Results for crystals that contain oxygen: effective electron mass and density

Here you will find 10 crystals that contain oxygen together with their effective electron mass and density. Every value comes from a revTPSS calculation run in VASP.

```
crystal	electron mass (mₑ)	density (g/cm³)
Si2SnO6 (C2)	0.585	3.5
Mg2ZnO3 (P-3m1)	0.294	4.7
Al3InO6 (R3)	0.344	5.1
CaSnO3 (cubic perovskite)	0.206	5.1
SnSiO4 (Pmmm)	0.243	5.7
BaAl2SnO6 (I-42m)	0.231	6.1
CaHfO3 (cubic perovskite)	0.493	6.5
Th2SiGeO8 (I-4m2)	0.644	6.8
Ba2Ta2O7 (Fd-3m)	0.799	7.6
HfPbO3 (cubic perovskite)	0.259	10.2
```

If you compare effective electron mass with density row by row, no consistent trend shows up.